Listed below are 11 crystals that contain oxygen with their density of states near the Fermi level and degree of spin polarisation near the Fermi level, all calculated with PW91 in FLEUR. Before the calculations, each structure was relaxed with PBEsol.

```
crystal,structure,DOS within 0.2 eV of the Fermi level (states/eV per atom),degree of spin polarisation (%)
CdCo3O4,Pm-3m,1.555,83
Eu2CuO4,I4/mmm,1.026,91
BiFeO3,R3m,0.566,59
RuPbO3,cubic perovskite,0.536,8
LaFeO3,cubic perovskite,0.498,65
MoO2,I4_1/amd,0.465,62
MoO2,rutile,0.395,41
CdNi3O4,Pm-3m,0.380,26
La2AlRuO6,Fm-3m,0.367,54
LaCrAsO,P4/nmm,0.349,24
LuScMn2O6,P-3m1,0.130,22
```

Among all entries, Eu2CuO4 shows the highest degree of spin polarisation near the Fermi level (91 %) and RuPbO3 the lowest (8 %). Across the table, degree of spin polarisation near the Fermi level mostly increases along with density of states near the Fermi level, so a higher density of states near the Fermi level tends to mean a higher degree of spin polarisation near the Fermi level. RuPbO3 and La2AlRuO6 run against this tendency: RuPbO3 has the higher density of states near the Fermi level of the two (0.536 states/eV per atom against 0.367 states/eV per atom), yet its degree of spin polarisation near the Fermi level is lower (8 % against 54 %).